Crystals that contain rubidium, calculated minimum direct gaps

Calculated values of minimum direct gaps for 11 crystals that contain rubidium follow. Method: PBE. Program: VASP 6.6.1. All calculations use structures relaxed earlier with PBEsol. Mean atomic mass is derived from composition and is not a calculated result.

```
crystal,structure,minimum direct gap (eV),mean atomic mass (u)
Rb2Se3,Cmc2_1,0.9,81.57
RbAuTe,Pmma,1.0,136.68
RbLiTa2O6,R32,2.4,55.03
CsRbSn2I6,P4/mmm,0.2,121.72
RbNaLi2O2,Pmn2_1,1.7,25.72
CsRbCa2I6,P4/mmm,3.8,105.99
RbLiF2,C2/c,6.5,32.60
RbHfAgTe3,P2_1/m,0.2,125.77
Rb2CuBiCl6,P-3m1,2.0,65.62
Rb2GeSe3,C2/m,1.6,80.08
Rb2PbO3,Cmcm,1.4,71.02
```

Crystals with a higher mean atomic mass mostly have a smaller minimum direct gap. CsRbCa2I6 is an exception: its mean atomic mass is higher than that of RbNaLi2O2 (105.99 u against 25.72 u), yet its minimum direct gap is larger (3.8 eV against 1.7 eV).